The interlayer binding energy and minimum direct gap of sheets that contain bismuth

Using r2SCAN+D3(BJ) calculations run in VASP, the interlayer binding energy and minimum direct gap were determined for 7 sheets that contain bismuth. The results are shown below.

| crystal | form | binding energy of the two layers (J/m²) | minimum direct gap (eV) |
|---|---|---|---|
| Bi2TeSe2 | turned 180°, Se over Se | 0.1723 | 1.47 |
| Bi2Te2Se | turned 180°, Te over Se | 0.1784 | 0.95 |
| Bi2Te2S | parallel, Te over Te | 0.1858 | 1.25 |
| BiSbTe2Se | turned 180°, Te over Sb | 0.3073 | 0.76 |
| BiSbSe3 | turned 180°, Se over a deeper Se | 0.3105 | 0.71 |
| BiSbTe2S | parallel, Te over Te | 0.3185 | 0.76 |
| BiSbTeSe2 | parallel, Se over Te | 0.3226 | 0.93 |

The minimum direct gap ranges from 0.71 eV for BiSbSe3 to 1.47 eV for Bi2TeSe2. In these crystals, a larger minimum direct gap generally goes along with a lower interlayer binding energy. A counterexample is provided by BiSbTeSe2, whose minimum direct gap of 0.93 eV is larger than the 0.71 eV of BiSbSe3, while its interlayer binding energy of 0.3226 J/m² is higher than that of BiSbSe3, which is 0.3105 J/m². For the 4 crystals that contain antimony, the minimum direct gap averages 0.79 eV. The remaining entries average 1.22 eV.